# Crystals that contain nickel: net spin moment per atom and density of states near the Fermi level

Calculated values of net spin moment per atom and density of states near the Fermi level are given below for 12 crystals that contain nickel. All calculations used PBE and were run in FLEUR MaX-R8.1. Before these calculations, all structures had been relaxed using PBEsol.

```
crystal,structure,net moment per atom (μB),DOS within 0.2 eV of the Fermi level (states/eV per atom)
NiCu,Pmmn,0.14,1.0
AlNi3,Cu3Au type,0.17,0.9
NiPd,P-3m1,0.49,1.9
CoNi2Cu2,I4/mmm,0.50,1.3
NdNiO3,cubic perovskite,0.56,1.6
FeCo2NiB2,Cm,0.63,1.0
FeNiB,Ima2,0.72,0.8
CoNi6Pt,P4/mmm,0.75,1.4
CoNi2Pd,Pmm2,0.87,1.4
FeCoNi2,R-3m,1.34,1.0
FeCoNi2,Heusler,1.42,1.7
Fe3Ni2,R-3m,1.83,1.1
```

Of the crystals listed, Fe3Ni2 has the largest net spin moment per atom (1.83 μB) and NiCu the smallest (0.14 μB). In this table there is no clear relationship between density of states near the Fermi level and net spin moment per atom.